Band gap and formation energy in a set of crystals that contain scandium

The table below lists the band gap and formation energy of 8 crystals that contain scandium, as calculated with optB88-vdW in CP2K 2026.2.

```json
[
  {"crystal": "MgSc", "structure": "CsCl type", "band gap (eV)": 0.00, "formation energy (eV/atom)": -0.0186},
  {"crystal": "Sc2AlSb3", "structure": "P-6m2", "band gap (eV)": 0.00, "formation energy (eV/atom)": -0.5615},
  {"crystal": "Sc2GaInSe6", "structure": "P-3m1", "band gap (eV)": 0.00, "formation energy (eV/atom)": -0.9682},
  {"crystal": "Sc5In2N7", "structure": "C2/m", "band gap (eV)": 0.73, "formation energy (eV/atom)": -1.4975},
  {"crystal": "YScAl2N4", "structure": "P2/m", "band gap (eV)": 0.74, "formation energy (eV/atom)": -1.6184},
  {"crystal": "Sc2GeS4", "structure": "R3m", "band gap (eV)": 0.28, "formation energy (eV/atom)": -1.6519},
  {"crystal": "Y3Sc2GaN6", "structure": "Cm", "band gap (eV)": 0.78, "formation energy (eV/atom)": -1.7232},
  {"crystal": "ScAlN2", "structure": "P3m1", "band gap (eV)": 3.15, "formation energy (eV/atom)": -1.7289}
]
```

The 4 crystals that contain nitrogen have a mean band gap of 1.35 eV, while the others have one of 0.07 eV. As the band gap increases, the formation energy mostly decreases. An exception is Sc5In2N7. Its band gap of 0.73 eV exceeds the 0.28 eV of Sc2GeS4, but its formation energy, -1.4975 eV/atom, is higher than that of Sc2GeS4, -1.6519 eV/atom.